### Change in volume per atom and density of states near the Fermi level of point defects in crystals that contain phosphorus

So what's in the table: 8 point defects in crystals that contain phosphorus, with change in volume per atom and density of states near the Fermi level for each, worked out using GFN1-xTB in tblite 0.8.0.

| crystal | crystal structure | defect | change in volume (%) | DOS within 0.4 eV of the Fermi level (states/eV per atom) |
|---|---|---|---|---|
| B5PN4 | R3m | 8.33% C | 0.1 | 0.029 |
| B7P3N4 | R3m | 8.33% C | -0.1 | 0.041 |
| B3PN2 | P3m1 | Ge-doped, cell of 24 atoms | 1.6 | 0.049 |
| B6AsP2N3 | Cm | Ge-doped, cell of 24 atoms | 2.0 | 0.056 |
| B4AsPN2 | P1 | 25% C | 0.7 | 0.090 |
| B7PN6 | I-4m2 | 7.14% Ge | 8.0 | 0.090 |
| B2PN | P3m1 | Te-doped, cell of 48 atoms | 3.0 | 0.092 |
| B4PN3 | Cm | C-doped, cell of 40 atoms | 2.4 | 0.103 |

In most cases, a crystal with a larger change in volume per atom also has a higher density of states near the Fermi level. It doesn't hold for B7PN6 with 7.14% Ge compared with C-doped B4PN3. Its change in volume per atom is larger (8.0 % against 2.4 %), yet its density of states near the Fermi level, at 0.090 states/eV per atom, is lower than that of C-doped B4PN3, at 0.103 states/eV per atom. C-doped B4PN3 has the highest density of states near the Fermi level here, 0.103 states/eV per atom. At the other end is B5PN4 with 8.33% C, with 0.029 states/eV per atom.